# Films that contain oxygen and their calculated electron affinity, band gap and surface energy

The electron affinity, band gap and surface energy given below for 7 films that contain oxygen come from calculations with PBE in SIESTA.

```
crystal         crystal structure    film  electron affinity (eV)  band gap (eV)  surface energy (J/m²)
ZnO(11-20)               wurtzite   4.9 Å                    3.91          1.890                   1.17
Zr2SiSnO8(100)              I-4m2  10.2 Å                    4.22          2.567                   0.59
TaGaO4(010)                Pmc2_1  10.0 Å                    4.64          2.830                   0.39
Sc2BiBrO4(101)             P4/mmm   7.2 Å                    2.56          2.837                   0.49
LaLuO3(11-20)                P3m1   5.6 Å                    0.81          2.983                   1.24
YScO3(100)                   Pnma   5.7 Å                    2.12          3.305                   1.28
ZrO2(110)                I4_1/amd   5.7 Å                    2.76          3.821                   1.31
```

There is a general tendency for the surface energy to be higher where the band gap is larger. TaGaO4(010) and ZnO(11-20) go against this tendency: with a band gap of 2.830 eV, TaGaO4(010) exceeds ZnO(11-20) (1.890 eV) in this respect, yet its surface energy, 0.39 J/m², is lower than that of ZnO(11-20), 1.17 J/m². Across the table, the surface energy ranges from 0.39 J/m² for TaGaO4(010) to 1.31 J/m² for ZrO2(110).